Table: volume per atom and effective hole mass of crystals of three elements

Using VASP 6.6.1 at the AM05+U level, we calculated the volume per atom and effective hole mass of 9 crystals of three elements. The values are listed below. The mean atomic mass is determined by the formula and does not depend on the calculations.

```
crystal            mean atomic mass (u)  volume per atom (Å³)  hole mass (mₑ)
Mg2ZnO3 (P-3m1)                    27.0                 9.291            1.14
Cd5Te3Se2 (I-4m2)                 110.3                32.136            0.14
Sr3PbO4 (Pm-3m)                    66.8                17.150            0.17
Sr3NiO4 (Pm-3m)                    48.2                15.376            0.89
NbAg3S4 (P-43m)                    68.1                26.469            0.74
BaSr3O4 (Pm-3m)                    58.0                18.136            0.86
MgZnO2 (P4/mmm)                    30.4                 9.250            0.80
NbCu3S4 (P-43m)                    51.5                20.408            0.77
Sr3CaO4 (Pm-3m)                    45.9                16.324            0.84
```

Crystals with a higher mean atomic mass tend to have a smaller effective hole mass, although the trend is not perfect. The trend does not hold everywhere. Compare Sr3NiO4 and MgZnO2, with a mean atomic mass of 48.2 u and 30.4 u respectively. Although Sr3NiO4 has the higher mean atomic mass, its effective hole mass of 0.89 mₑ is larger than the 0.80 mₑ found for MgZnO2. Mg2ZnO3 has the largest effective hole mass in the table, at 1.14 mₑ, whereas the smallest effective hole mass belongs to Cd5Te3Se2, at 0.14 mₑ.